Crystals that contain manganese and their calculated volume per atom and minimum optical phonon frequency

Calculations with MACE-MPA-0 in MACE give the volume per atom and minimum optical phonon frequency listed below for 6 crystals that contain manganese.

\begin{tabular}{lrrr}
\hline
crystal & structure & volume per atom (Å³) & min. optical phonon at Γ (cm⁻¹) \\
\hline
MnZnAl9Mo & P-6m2 & 16.0 & -80.15 \\
MnCoNiPt & Pmmm & 12.9 & 146.76 \\
Mn2Al & I4/mmm & 11.7 & 156.38 \\
Mn2FePd4Pt & Pmm2 & 14.9 & 88.77 \\
Mn2Ni9Pt & P4/mmm & 11.7 & 88.60 \\
MnSnSbN & P3m1 & 21.1 & 51.23 \\
\hline
\end{tabular}

Among the crystals listed, 3 contain platinum. Their mean volume per atom is 13.2 Å³, compared with 16.3 Å³ for the rest. As a general tendency, the volume per atom is smaller where the minimum optical phonon frequency is higher. One exception concerns MnCoNiPt and Mn2Ni9Pt. The minimum optical phonon frequency is higher for MnCoNiPt (146.76 cm⁻¹) than for Mn2Ni9Pt (88.60 cm⁻¹), while the volume per atom of MnCoNiPt, at 12.9 Å³, is larger than that of Mn2Ni9Pt, at 11.7 Å³. A remark on the table: any negative phonon frequency represents an imaginary one. The structure in question is therefore not stable as given. Calculations of this kind do not show whether all of these crystals can be made, and some of them exist only on paper.